Crystals of space group P3m1: volume per atom and density

Listed below are 6 crystals of space group P3m1 with their volume per atom and density, as obtained from PBE calculations in CP2K. Unlike the other columns, the mean atomic mass is determined by the composition alone and does not come from the calculations.

| crystal | volume per atom (Å³) | mean atomic mass (u) | density (g/cm³) |
|---|---|---|---|
| Al6AsN5 | 12.7 | 25.57 | 3.3 |
| Si5Ge3 | 21.6 | 44.79 | 3.4 |
| Si5Sn3 | 25.8 | 62.07 | 4.0 |
| Al2InAs3 | 25.6 | 65.59 | 4.2 |
| Si5Pb3 | 27.4 | 95.25 | 5.8 |
| HgPbTeS | 36.2 | 141.86 | 6.5 |

The largest volume per atom in the table is found for HgPbTeS (36.2 Å³), the smallest for Al6AsN5 (12.7 Å³). A tendency is seen for the density to be higher where the volume per atom is larger. Against this tendency, the density of Si5Sn3 (4.0 g/cm³) is lower than that of Al2InAs3 (4.2 g/cm³), even though the volume per atom of Si5Sn3 (25.8 Å³) is larger than that of Al2InAs3 (25.6 Å³). Densities are derived by dividing the mean atomic mass by the volume per atom and multiplying by 1.6605, the mass being given in u, the volume in Å³ and the density in g/cm³.